Here we summarize PET-OMAD-S calculations in UPET of the basal-plane lattice thermal conductivity at 300 K and volume per atom for 16 crystals of space group P3m1.

| crystal | basal-plane lattice thermal conductivity at 300 K (W/(m K)) | volume per atom (Å³) |
|---|---|---|
| B8PN7 | 171 | 6.6 |
| ScAl3N4 | 114 | 11.4 |
| YAlN2 | 19 | 14.0 |
| ScIn3N4 | 65 | 15.1 |
| AlBP2 | 60 | 15.7 |
| GaB2As3 | 62 | 16.4 |
| MgZn3SeS3 | 14 | 20.8 |
| MgZn3Se2S2 | 12 | 21.6 |
| Zn3CdSe2S2 | 9 | 22.1 |
| MgZnCdS3 | 10 | 22.1 |
| SiGe5 | 35 | 22.2 |
| Al2Ga4Sb3P3 | 14 | 24.3 |
| Cd2HgS3 | 3 | 24.9 |
| AlGaSbAs | 17 | 25.6 |
| GaAlSb2 | 26 | 28.8 |
| MgHg2Te3 | 1 | 34.2 |

The basal-plane lattice thermal conductivity at 300 K spans from 1 W/(m K) for MgHg2Te3 to 171 W/(m K) for B8PN7. On the whole, a larger volume per atom goes with a lower basal-plane lattice thermal conductivity at 300 K, but not in every case.

One exception is GaAlSb2, with a volume per atom of 28.8 Å³ and a basal-plane lattice thermal conductivity at 300 K of 26 W/(m K), compared with Zn3CdSe2S2, with a volume per atom of 22.1 Å³ and a basal-plane lattice thermal conductivity at 300 K of 9 W/(m K). Its volume per atom is larger, but its basal-plane lattice thermal conductivity at 300 K is higher. The mean basal-plane lattice thermal conductivity at 300 K is 98 W/(m K) for the 3 crystals that contain boron and 26 W/(m K) for all others.